Table of density and mean nearest-neighbour distance: crystals that contain zirconium

The table gives density and mean nearest-neighbour distance for 8 crystals that contain zirconium, calculated with PBEsol in VASP 6.6.1.

```
crystal      structure  density (g/cm³)  mean nearest-neighbour distance (Å)
Eu2ZrTiO6       P4/mmm             6.94                               2.1227
Zr3Hf2O10       I4/mmm             8.16                               2.1824
BaSrZrSnO6        Pmmm             6.26                               2.2283
ZrTaNb4N6           Cm             9.28                               2.2119
ZrIn3       Cu3Au type             8.29                               3.1371
Zr5As4        P6_3/mcm             7.61                               2.7190
Zr3HfSi8          Amm2             5.78                               2.5626
Zr2HfNbO8        P-4m2             7.45                               2.0622
```

The mean nearest-neighbour distance is largest for ZrIn3 and smallest for Zr2HfNbO8. In these data, mean nearest-neighbour distance does not follow density in any clear way. For Zr3Hf2O10 and ZrIn3 the densities are nearly equal, 8.16 g/cm³ and 8.29 g/cm³, while the mean nearest-neighbour distances differ clearly, 2.1824 Å and 3.1371 Å. Calculations of this kind do not establish that all of these crystals can be made. Some exist only on paper.